Calculations with LDA in VASP have now been completed for 12 films with (111) faces, and the table presents the resulting mean nearest-neighbour distance, work function, surface energy and density of states near the Fermi level.

| crystal | crystal structure | film | mean nearest-neighbour distance (Å) | work function (eV) | surface energy (J/m²) | DOS within 0.2 eV of the Fermi level (states/eV per atom) |
|---|---|---|---|---|---|---|
| W(111) | bcc | 10.1 Å | 2.566 | 4.53 | 4.0 | 0.6 |
| Ru(111) | fcc | 13.0 Å | 2.603 | 5.39 | 2.9 | 1.2 |
| FeNi3(111) | Cu3Au type | 8.0 Å | 2.387 | 5.45 | 2.5 | 0.9 |
| Ni(111) | fcc | 5.9 Å | 2.401 | 5.51 | 2.5 | 1.9 |
| CoSi2(111) | fluorite | 12.2 Å | 2.271 | 5.18 | 1.8 | 0.5 |
| InPd3(111) | Cu3Au type | 4.5 Å | 2.720 | 5.20 | 1.6 | 0.9 |
| NiSi2(111) | fluorite | 9.3 Å | 2.293 | 4.64 | 1.3 | 0.3 |
| Au(111) | fcc | 4.7 Å | 2.866 | 5.87 | 1.1 | 0.3 |
| LuMg3(111) | Cu3Au type | 10.4 Å | 3.100 | 3.74 | 0.9 | 0.8 |
| PtSn2(111) | fluorite | 15.1 Å | 2.747 | 4.32 | 0.7 | 0.5 |
| Mg3Cd(111) | Cu3Au type | 10.0 Å | 3.052 | 4.08 | 0.6 | 0.5 |
| Sn(111) | fcc | 8.2 Å | 3.155 | 3.93 | 0.5 | 0.6 |

Crystals with a higher surface energy tend to have a smaller mean nearest-neighbour distance, although the relation is not strict. This does not hold for W(111) and CoSi2(111). The surface energy is 4.0 J/m² for W(111) and 1.8 J/m² for CoSi2(111), while the mean nearest-neighbour distance is 2.566 Å and 2.271 Å, so the mean nearest-neighbour distance of W(111) is larger. Likewise, Ru(111) has a higher surface energy than NiSi2(111) (2.9 J/m² and 1.3 J/m², respectively), while the mean nearest-neighbour distance of Ru(111), 2.603 Å, is larger than the value of 2.293 Å found for NiSi2(111).